For 7 point defects in crystals that contain cadmium, the table gives the outward shift of the neighbours, maximum shift of a host atom and maximum gap near the Fermi level as calculated in the unnamed plane-wave code at the r2SCAN level.

| crystal | crystal structure | defect | mean outward shift of neighbours (Å) | max. shift of a host atom (Å) | max. gap near the Fermi level (eV) |
|---|---|---|---|---|---|
| MgCdSeS | Pmm2 | S-on-Se antisite, cell of 32 atoms | -0.1 | 0.096 | 2.18 |
| Ga2CdO4 | spinel | Cd-on-Ga antisite, cell of 28 atoms | 0.2 | 0.234 | 1.61 |
| MgZnCd2S4 | P3m1 | S vacancy (next to 1 Mg and 3 Zn), cell of 31 atoms | 0.0 | 0.769 | 1.57 |
| MgCd5Se6 | P3m1 | Se vacancy (site 3 of 6), cell of 47 atoms | -0.3 | 0.824 | 1.55 |
| Zn2Cd2SeS3 | R3m | S vacancy (next to 4 Cd), cell of 31 atoms | -0.4 | 0.481 | 1.55 |
| CdO | P4_2/mnm | O vacancy, cell of 31 atoms | -0.2 | 0.245 | 1.26 |
| Cr2CdS4 | spinel | S vacancy, cell of 27 atoms | -0.2 | 0.950 | 0.99 |

The maximum gap near the Fermi level is largest for the S-on-Se antisite in MgCdSeS, at 2.18 eV, and smallest for the S vacancy in Cr2CdS4, at 0.99 eV. Compared pair by pair, the crystal whose maximum shift of a host atom is larger usually has the smaller maximum gap near the Fermi level.

The S vacancy in MgZnCd2S4 and the O vacancy in CdO go against this tendency. The S vacancy in MgZnCd2S4 has the larger maximum shift of a host atom (0.769 Å against 0.245 Å), yet its maximum gap near the Fermi level is larger: 1.57 eV against 1.26 eV. The 3 crystals that contain magnesium have a mean maximum gap near the Fermi level of 1.77 eV, the others a mean of 1.35 eV.